Values of densities of states near the Fermi level for 12 crystals that contain silicon are given below. They were computed with Quantum ESPRESSO using r2SCAN. The calculations use structures previously relaxed with LDA. The column for mean atomic mass is computed from the formula alone.

\begin{tabular}{lrrr}
\hline
crystal & structure & DOS within 0.2 eV of the Fermi level (states/eV per atom) & mean atomic mass (u) \\
\hline
TiSi2 & Fddd & 0.33 & 35 \\
Co2NiSi6 & P-3m1 & 0.21 & 38 \\
CoSi2 & fluorite & 0.31 & 38 \\
Mn3FeSi4 & R3 & 0.95 & 42 \\
TiNi2PdSi4 & Pm & 0.52 & 48 \\
ZrTiSi2 & Pmc2\_1 & 0.26 & 49 \\
ZrVSi2 & Pmn2\_1 & 0.58 & 50 \\
HfTi3Si4 & Pmmm & 0.49 & 54 \\
Ti3TaSi4 & Pmmm & 0.51 & 55 \\
NbNiSi & half-Heusler & 0.84 & 60 \\
NiIrSi2 & P4mm & 0.37 & 77 \\
NiPtSi2 & P4mm & 0.24 & 77 \\
\hline
\end{tabular}

Across the listed crystals, density of states near the Fermi level and mean atomic mass vary without a clear connection.